### Maximum atomic spin moment and volume per atom of crystals that contain cobalt

Table 1 lists the maximum atomic spin moment and volume per atom of 9 crystals that contain cobalt, calculated at the PW91 level with VASP 6.6.1.

| crystal | structure | max. spin moment of an atom (μB) | volume per atom (Å³) |
|---|---|---|---|
| CaCoO2 | P4/mmm | 1.49 | 11.62 |
| CoPd | CsCl type | 1.95 | 13.52 |
| HfCo | CsCl type | 0.75 | 15.69 |
| Co3Pd | P4/mmm | 1.74 | 12.11 |
| VCo2Sn | Heusler | 1.03 | 13.65 |
| TiAlCo2 | P4/mmm | 0.41 | 12.37 |
| CoRh | CsCl type | 2.06 | 13.08 |
| TaCo6SiGe | P-6 | 0.60 | 11.96 |
| MnAl2Co | P4/mmm | 1.58 | 12.12 |

The volume per atom ranges from 11.62 Å³ for CaCoO2 to 15.69 Å³ for HfCo. Comparing the maximum atomic spin moment with the volume per atom across the table reveals no clear trend.